Results for crystals of three elements: densities of states near the Fermi level

Below are 15 crystals of three elements. Their densities of states near the Fermi level come from calculations with PBEsol, run in Quantum ESPRESSO 7.5. One column needs no calculation at all. The mean atomic mass comes straight from the chemical formula.

```json
[
  {"crystal": "Pb2SbF", "structure": "P4/mmm", "mean atomic mass (u)": 138.8, "DOS within 0.2 eV of the Fermi level (states/eV per atom)": 0.303},
  {"crystal": "Ag2AuSn", "structure": "Heusler", "mean atomic mass (u)": 132.9, "DOS within 0.2 eV of the Fermi level (states/eV per atom)": 0.279},
  {"crystal": "InCuI4", "structure": "R-3m", "mean atomic mass (u)": 114.3, "DOS within 0.2 eV of the Fermi level (states/eV per atom)": 0.935},
  {"crystal": "CuAg2Sb", "structure": "Pmn2_1", "mean atomic mass (u)": 100.3, "DOS within 0.2 eV of the Fermi level (states/eV per atom)": 0.242},
  {"crystal": "TaNiGe2", "structure": "I4/mmm", "mean atomic mass (u)": 96.2, "DOS within 0.2 eV of the Fermi level (states/eV per atom)": 0.837},
  {"crystal": "V3Sb2Se3", "structure": "P-62m", "mean atomic mass (u)": 79.2, "DOS within 0.2 eV of the Fermi level (states/eV per atom)": 0.771},
  {"crystal": "Nb2GaC", "structure": "P6_3/mmc", "mean atomic mass (u)": 66.9, "DOS within 0.2 eV of the Fermi level (states/eV per atom)": 0.425},
  {"crystal": "NiRu3Si4", "structure": "R3", "mean atomic mass (u)": 59.3, "DOS within 0.2 eV of the Fermi level (states/eV per atom)": 0.657},
  {"crystal": "Mn2Co2N", "structure": "Cmmm", "mean atomic mass (u)": 48.3, "DOS within 0.2 eV of the Fermi level (states/eV per atom)": 0.725},
  {"crystal": "NbVS4", "structure": "I-4m2", "mean atomic mass (u)": 45.3, "DOS within 0.2 eV of the Fermi level (states/eV per atom)": 0.493},
  {"crystal": "Si2Ge2C", "structure": "R3m", "mean atomic mass (u)": 42.7, "DOS within 0.2 eV of the Fermi level (states/eV per atom)": 0.151},
  {"crystal": "MnCr3S4", "structure": "P2/m", "mean atomic mass (u)": 42.4, "DOS within 0.2 eV of the Fermi level (states/eV per atom)": 0.771},
  {"crystal": "ZrSi2O", "structure": "Cmmm", "mean atomic mass (u)": 40.8, "DOS within 0.2 eV of the Fermi level (states/eV per atom)": 0.330},
  {"crystal": "TiCr2S4", "structure": "C2/m", "mean atomic mass (u)": 40.0, "DOS within 0.2 eV of the Fermi level (states/eV per atom)": 0.513},
  {"crystal": "TiCrN2", "structure": "P-6m2", "mean atomic mass (u)": 32.0, "DOS within 0.2 eV of the Fermi level (states/eV per atom)": 0.498}
]
```

The highest density of states near the Fermi level in this set belongs to InCuI4, and the lowest density of states near the Fermi level belongs to Si2Ge2C. Their values are 0.935 states/eV per atom and 0.151 states/eV per atom. Put the mean atomic mass column next to the density of states near the Fermi level column and no pattern appears. In this set there is no clear link between them. The mean atomic mass alone does not fix the density of states near the Fermi level. Si2Ge2C and MnCr3S4 have a similar mean atomic mass, 42.7 u and 42.4 u, and still a clearly different density of states near the Fermi level, 0.151 states/eV per atom and 0.771 states/eV per atom.